### Crystals of space group I4_1md: mean nearest-neighbour distance and minimum optical phonon frequency

For 8 crystals of space group I4_1md, the mean nearest-neighbour distance and minimum optical phonon frequency were calculated with PBEsol using GPAW 26.7.0, and the results are collected in the following table. The mean atomic mass is not a result of the calculations. It follows directly from the chemical formula.

| crystal | mean atomic mass (u) | mean nearest-neighbour distance (Å) | min. optical phonon at Γ (cm⁻¹) |
|---|---|---|---|
| TaP | 105.96 | 2.513 | 143.1 |
| WP | 107.41 | 2.448 | 116.6 |
| MoP | 63.46 | 2.439 | 151.7 |
| Ga2TeS2 | 66.23 | 2.361 | 45.9 |
| ScTaO4 | 48.32 | 1.982 | 87.1 |
| TiSiO4 | 23.32 | 1.798 | −56.2 |
| PtH4 | 39.82 | 1.610 | 121.7 |
| SiCO4 | 17.35 | 1.417 | 169.5 |

Knowing the minimum optical phonon frequency of a crystal in this table does not allow a reliable guess at its mean atomic mass. Among the crystals in the table, SiCO4 has the highest minimum optical phonon frequency, at 169.5 cm⁻¹, and TiSiO4 the lowest, at −56.2 cm⁻¹.

By convention, the table gives imaginary phonon frequencies as negative values. When a structure has an imaginary frequency, it is not stable in that form.